The table lists the surface energy and mean nearest-neighbour distance of 19 films with (11-20) faces, calculated with MACE-MPA-0+D3(BJ) in MACE 0.3.16.

| crystal | crystal structure | film | surface energy (J/m²) | mean nearest-neighbour distance (Å) |
|---|---|---|---|---|
| CdHgTeSe(11-20) | R3m | 9.1 Å | 0.3 | 2.6863 |
| MgHgTeSe(11-20) | R3m | 11.2 Å | 0.3 | 2.6533 |
| Mg4Te3Se(11-20) | P3m1 | 4.5 Å | 0.4 | 2.6417 |
| MnCdSe2(11-20) | R3m | 4.3 Å | 0.5 | 2.5149 |
| GaInSb2(11-20) | R3m | 6.8 Å | 0.6 | 2.6870 |
| Al4GaSb5(11-20) | R3m | 4.3 Å | 0.6 | 2.6417 |
| Al4GaSb4P(11-20) | R3m | 8.5 Å | 0.7 | 2.5483 |
| Al2SbAs(11-20) | P3m1 | 4.2 Å | 0.7 | 2.4828 |
| In5As3P2(11-20) | R3m | 8.5 Å | 0.7 | 2.5802 |
| GaIn2P3(11-20) | P3m1 | 6.1 Å | 0.8 | 2.4327 |
| Al2Ga3As5(11-20) | R3m | 4.1 Å | 0.8 | 2.4272 |
| In2PN(11-20) | P3m1 | 5.8 Å | 0.8 | 2.2256 |
| Al2GaAsP2(11-20) | P3m1 | 3.9 Å | 0.9 | 2.3282 |
| InCuO2(11-20) | P6_3/mmc | 6.6 Å | 1.1 | 1.9132 |
| Mg2ZnCdO4(11-20) | P3m1 | 5.1 Å | 1.3 | 1.9605 |
| LiTaO3(11-20) | R3c | 10.4 Å | 1.5 | 1.9022 |
| GaAlN2(11-20) | P3m1 | 7.8 Å | 2.3 | 1.8698 |
| Ti2Pt2SiGe(11-20) | R3m | 8.3 Å | 2.3 | 2.5110 |
| TiSiC2(11-20) | P3m1 | 9.7 Å | 2.4 | 1.8587 |

With a mean nearest-neighbour distance of 2.4828 Å for Al2SbAs(11-20) and 2.5110 Å for Ti2Pt2SiGe(11-20), the two are close, yet their surface energies differ: 0.7 J/m² against 2.3 J/m². There is a tendency for the surface energy to be lower when the mean nearest-neighbour distance is larger. The tendency does not hold for Ti2Pt2SiGe(11-20) and In2PN(11-20). Although Ti2Pt2SiGe(11-20) has a larger mean nearest-neighbour distance (2.5110 Å against 2.2256 Å), its surface energy of 2.3 J/m² is higher than the 0.8 J/m² of In2PN(11-20). The mean surface energy is 0.4 J/m² among the 4 crystals that contain selenium and 1.2 J/m² among the rest.